# Crystals of two elements: mean nearest-neighbour distance and static permittivity

Below are 9 crystals of two elements. For each one, the table shows the mean nearest-neighbour distance and static permittivity that come out of our LDA calculations in VASP 6.6.1.

| crystal | mean nearest-neighbour distance (Å) | static relative permittivity |
|---|---|---|
| TiO2 (I4_1/amd) | 1.9151 | 42 |
| SnO2 (P3_121) | 1.9474 | 10 |
| Li3N (P6_3/mmc) | 2.0073 | 12 |
| Ga2S3 (Imm2) | 2.2324 | 10 |
| BSb (zinc blende) | 2.2535 | 12 |
| PbF2 (fluorite) | 2.5168 | 23 |
| ZnTe (wurtzite) | 2.6001 | 11 |
| AgCl (rock salt) | 2.6793 | 11 |
| NaI (CsCl type) | 3.3908 | 22 |

Compare TiO2 and SnO2. Their mean nearest-neighbour distance is nearly equal (1.9151 Å and 1.9474 Å), while their static permittivity is clearly apart (42 and 10). Static permittivity goes up and down with no clear relation to mean nearest-neighbour distance in these crystals.